Values for density and mean nearest-neighbour distance of 12 crystals of space group Cmcm come from AM05 calculations run in VASP 6.6.1.

```
crystal  density (g/cm³)  mean nearest-neighbour distance (Å)
ThPt              14.886                                 2.98
Cu2Pt             14.062                                 2.58
NiCu2              9.386                                 2.46
ThGa4Co            9.169                                 2.54
ThAl               8.303                                 2.88
TiCu2              7.527                                 2.55
AlCu2              6.949                                 2.53
Cs2PbO3            6.343                                 2.40
Rb2PbO3            5.690                                 2.33
ZrHfAl6            5.310                                 2.81
K2PbO3             4.818                                 2.27
NaHO               2.035                                 1.42
```

A higher density usually goes with a larger mean nearest-neighbour distance. Compare NiCu2 and ZrHfAl6: the density of NiCu2 is higher (9.386 g/cm³ against 5.310 g/cm³), while its mean nearest-neighbour distance is smaller (2.46 Å against 2.81 Å). The mean nearest-neighbour distance grows steadily down the group: K2PbO3 2.27 Å, Rb2PbO3 2.33 Å, Cs2PbO3 2.40 Å.